Table of mean nearest-neighbour distance, density of states near the Fermi level and surface energy for films that contain tantalum

This table collects calculated values of mean nearest-neighbour distance, density of states near the Fermi level and surface energy for 14 films that contain tantalum. The calculations used r2SCAN as implemented in VASP.

| crystal | crystal structure | film | mean nearest-neighbour distance (Å) | DOS within 0.2 eV of the Fermi level (states/eV per atom) | surface energy (J/m²) |
|---|---|---|---|---|---|
| Ti2TaW3(11-20) | P3m1 | 6.7 Å | 2.6820 | 1.24 | 2.80 |
| Ta2NbIr(110) | Heusler | 4.5 Å | 2.6445 | 1.04 | 2.52 |
| TaNbP2(010) | Pmm2 | 5.0 Å | 2.4446 | 0.82 | 2.83 |
| TaWSi(010) | Ima2 | 9.0 Å | 2.5425 | 0.81 | 3.21 |
| TiTaAl3Co(010) | Amm2 | 5.5 Å | 2.5985 | 0.77 | 2.25 |
| TaMoC2(11-20) | P-6m2 | 5.9 Å | 2.0809 | 0.67 | 3.11 |
| TaW6(10-10) | R-3 | 10.3 Å | 2.6664 | 0.63 | 3.66 |
| TaNb2Al9(001) | Immm | 5.7 Å | 2.6976 | 0.58 | 2.15 |
| TaNbCN(11-20) | P3m1 | 7.5 Å | 2.0947 | 0.52 | 3.11 |
| HfTaN2(11-20) | P-6m2 | 7.5 Å | 2.1116 | 0.47 | 2.53 |
| TaNb3O8(010) | Cmmm | 10.4 Å | 1.9604 | 0.40 | 1.10 |
| TaN(11-20) | WC type | 13.2 Å | 2.1792 | 0.36 | 3.47 |
| Ta2NbC3(10-10) | P-3m1 | 5.4 Å | 2.0383 | 0.34 | 3.32 |
| Ta2CN(11-20) | P3m1 | 6.5 Å | 2.0010 | 0.31 | 1.60 |

The mean nearest-neighbour distance broadly follows the density of states near the Fermi level. Compare TaNbP2(010) with TaNb2Al9(001). The density of states near the Fermi level is 0.82 states/eV per atom for TaNbP2(010) and 0.58 states/eV per atom for TaNb2Al9(001). The mean nearest-neighbour distance, however, is 2.4446 Å for TaNbP2(010) and 2.6976 Å for TaNb2Al9(001), so it is smaller for TaNbP2(010). The comparison of TaWSi(010) and TaW6(10-10) likewise runs against the tendency. TaWSi(010) has a density of states near the Fermi level of 0.81 states/eV per atom, which is higher than the 0.63 states/eV per atom of TaW6(10-10). Its mean nearest-neighbour distance of 2.5425 Å is nevertheless smaller than the 2.6664 Å of TaW6(10-10). Among these crystals, TaNb2Al9(001) reaches the largest mean nearest-neighbour distance. The crystal with the smallest mean nearest-neighbour distance is TaNb3O8(010).